The values in the table were not taken from experiment but calculated with PET-OMat-S in UPET: they gave the mean nearest-neighbour distances of 9 crystals that contain cadmium. Unlike the other columns, the mean atomic mass was not calculated but taken from the chemical formula.

| crystal | mean atomic mass (u) | mean nearest-neighbour distance (Å) |
|---|---|---|
| Mg3CdF8 (Cmmm) | 28.11 | 2.041 |
| ZnCdCu4Sn2S8 (C2) | 57.87 | 2.351 |
| MgCd5S6 (P31m) | 64.89 | 2.528 |
| Mn2CdNi (P4/mmm) | 70.24 | 2.617 |
| Zn2CdHgS4 (P1) | 71.50 | 2.414 |
| CdAg2GeSe4 (I-42m) | 89.58 | 2.522 |
| CdAg2SnTe2Se2 (C2) | 107.50 | 2.699 |
| Cd2CuAg3I8 (C2) | 116.23 | 2.776 |
| CdAu2SnSe4 (I-42m) | 117.62 | 2.635 |

The largest mean nearest-neighbour distance in the table belonged to Cd2CuAg3I8, at 2.776 Å, while Mg3CdF8 had the smallest mean nearest-neighbour distance, at 2.041 Å. As a rule, though not without exceptions, the crystals with the larger mean nearest-neighbour distance were also those with the higher mean atomic mass. Comparing MgCd5S6 with Zn2CdHgS4 gave a counterexample. The mean nearest-neighbour distance of MgCd5S6, 2.528 Å, was larger than that of Zn2CdHgS4, 2.414 Å, whereas its mean atomic mass, 64.89 u, was lower than the 71.50 u found for Zn2CdHgS4. With a mean nearest-neighbour distance of 2.617 Å, Mn2CdNi was close to CdAu2SnSe4 at 2.635 Å. Their mean atomic masses, however, were clearly apart, at 70.24 u and 117.62 u. Calculations of this kind did not show whether all of these crystals can be made, and some of them exist only on paper.